**Table of mean nearest-neighbour distance and density for crystals with the half-Heusler structure**

None of the values in this table are measured. The mean nearest-neighbour distance and density of these 9 crystals with the half-Heusler structure come from MS2 calculations carried out in VASP 6.6.1. The mean atomic mass in the table is not a calculated result. It follows directly from the chemical formula.

```
crystal	mean atomic mass (u)	mean nearest-neighbour distance (Å)	density (g/cm³)
CoNiSi	48.57	2.286	6.58
AlCoCu	49.82	2.361	6.13
CoSiGe	53.22	2.354	6.60
CoMoSi	60.99	2.383	7.29
AlCuRu	63.87	2.425	7.24
HfCoSi	88.50	2.484	9.34
AlCuIr	94.25	2.435	10.57
ZrPdSn	105.45	2.738	8.31
ZrPtSn	135.00	2.745	10.56
```

In most cases, going to a crystal with a higher mean atomic mass also brings a larger mean nearest-neighbour distance. The tendency does not hold everywhere. Take CoSiGe and AlCoCu: CoSiGe has the higher mean atomic mass, 53.22 u against 49.82 u, but its mean nearest-neighbour distance of 2.354 Å is smaller than the 2.361 Å of AlCoCu. The mean nearest-neighbour distance runs from 2.286 Å for CoNiSi up to 2.745 Å for ZrPtSn.